**A table of crystals of space group P4_2/mnm with their minimum direct gaps**

For 9 crystals of space group P4_2/mnm, the table gives the minimum direct gaps. These are calculated values, obtained with HISS in the unnamed code. We did not relax the structures with the same method: that step had already been done with r2SCAN. The mean atomic mass is not a result of the calculations. It follows directly from the formula of each crystal.

```
crystal  minimum direct gap (eV)  mean atomic mass (u)
BeO                        10.36                    13
MgO                         6.08                    20
MgS                         5.03                    28
MgSe                        4.06                    52
MgTe                        3.66                    76
AlP                         2.92                    29
Ga3Os                       1.67                   100
Ga3Fe                       1.65                    66
Ga3Ru                       1.40                    78
```

Of all the crystals in the table, BeO has the largest minimum direct gap, 10.36 eV, and Ga3Ru the smallest, 1.40 eV. On the whole, the mean atomic mass is lower where the minimum direct gap is larger, although this is a tendency and not a strict rule. MgSe and AlP go against this. Although MgSe has the larger minimum direct gap of the two (4.06 eV and 2.92 eV), its mean atomic mass of 52 u is higher than the 29 u of AlP. The 3 crystals that contain gallium have a mean minimum direct gap of 1.57 eV, the others one of 5.35 eV.